Surface energy and mean nearest-neighbour distance of films with (11-20) faces

The surface energy and mean nearest-neighbour distance listed here for 7 films with (11-20) faces are calculated values. We obtained them with PET-MAD-S 1.6 in UPET 0.3.1.

| crystal | crystal structure | film | surface energy (J/m²) | mean nearest-neighbour distance (Å) |
|---|---|---|---|---|
| MoB2(11-20) | P6/mmm | 7.6 Å | 2.0 | 1.9384 |
| Li4CdP2(11-20) | R-3m | 8.7 Å | 0.6 | 2.4290 |
| Hg5Se4S(11-20) | R3m | 6.5 Å | 0.2 | 2.5915 |
| MgZnO2(11-20) | P3m1 | 4.9 Å | 1.4 | 1.9025 |
| Zn4CdTe2S3(11-20) | R3m | 8.3 Å | 0.3 | 2.3663 |
| AlGa2AsP2(11-20) | P3m1 | 7.8 Å | 0.8 | 2.3490 |
| ZnHgTeSe(11-20) | P3m1 | 8.6 Å | 0.2 | 2.5140 |

Across the table, a larger mean nearest-neighbour distance tends to go with a lower surface energy. MoB2(11-20) and MgZnO2(11-20) go against this tendency. MoB2(11-20) has the larger mean nearest-neighbour distance of the two (1.9384 Å against 1.9025 Å), yet its surface energy (2.0 J/m²) is higher than that of MgZnO2(11-20) (1.4 J/m²).